Results for crystals that contain oxygen: net spin moments per atom

Listed below are 9 crystals that contain oxygen together with their net spin moments per atom. These quantities were computed with vdW-DF-C09, and the calculations were run in SIESTA. The atomic positions and cell shapes were taken from earlier relaxations carried out with PBEsol. Of the quantities listed, the mean atomic mass alone is taken from the formula and not from the calculations.

```
crystal           net moment per atom (μB)  mean atomic mass (u)
V2NiO6 (P-1)                         0.222                  28.5
MgCoO2 (P3m1)                        0.729                  28.8
Fe2O3 (R-3c)                         0.401                  31.9
FeSbO3 (R3m)                         0.670                  45.1
La2AlFeO6 (C2/m)                     0.498                  45.7
Ta2NiO6 (P-1)                        0.222                  57.4
SrZrRuPbO6 (I-4)                     0.200                  58.3
BiFeO3 (R3c)                         0.000                  62.6
SrZrOsPbO6 (I-4)                     0.195                  67.2
```

The largest net spin moment per atom in the table belongs to MgCoO2, with 0.729 μB. The smallest net spin moment per atom is that of BiFeO3, with 0.000 μB. In general, the mean atomic mass tends to be lower where the net spin moment per atom is larger. A counterexample is provided by FeSbO3 and V2NiO6. With a net spin moment per atom of 0.670 μB, FeSbO3 exceeds the 0.222 μB of V2NiO6 in this respect, yet its mean atomic mass is higher: 45.1 u, as opposed to 28.5 u for V2NiO6.